### Calculated maximum gap near the Fermi level and defect formation energy of tellurium vacancies in crystals that contain selenium

Below are 10 tellurium vacancies in crystals that contain selenium. Their maximum gap near the Fermi level and defect formation energy were computed at the PBE+D3(BJ) level with GPAW 26.7.0.

| crystal | crystal structure | defect | max. gap near the Fermi level (eV) | defect formation energy (eV) |
|---|---|---|---|---|
| Ga2TeSe | Cm | Te vacancy (site 2 of 3), cell of 35 atoms | 0.571 | 2.3 |
| W2TeSe3 | P3m1 | Te vacancy, cell of 23 atoms | 0.484 | 2.3 |
| GaInTeSe | R3m | Te vacancy, +1% biaxial strain in the (0001) plane, cell of 27 atoms | 0.386 | 1.1 |
| Sb2Te2Se | P1 | Te vacancy (site 2 of 4), cell of 29 atoms | 0.333 | 1.6 |
| Bi2Sb4Te7Se2 | Cm | Te vacancy (site 2 of 7), cell of 29 atoms | 0.307 | 1.6 |
| Sb2As2Te3Se3 | Cm | Te vacancy (site 2 of 3), cell of 29 atoms | 0.275 | 1.4 |
| BiSb3Te4Se2 | R3m | Te vacancy (site 3 of 4), cell of 29 atoms | 0.252 | 1.7 |
| BiSbTe2Se | Pm | Te vacancy (next to 3 Bi and 3 Sb), cell of 29 atoms | 0.225 | 1.6 |
| Mo2TeSe3 | Pmm2 | Te vacancy, cell of 23 atoms | 0.212 | 2.6 |
| BiSb3Te5Se | R3m | Te vacancy (site 4 of 5), cell of 29 atoms | 0.207 | 1.7 |

The largest maximum gap near the Fermi level in the table belongs to the Te vacancy in Ga2TeSe, at 0.571 eV. The smallest belongs to the Te vacancy in BiSb3Te5Se, at 0.207 eV. Now we compare the maximum gap near the Fermi level with the defect formation energy. In this table, no clear relation between them can be seen. We now average the maximum gap near the Fermi level over two groups. For the 6 crystals that contain antimony, the mean is 0.267 eV. For all others it is 0.413 eV.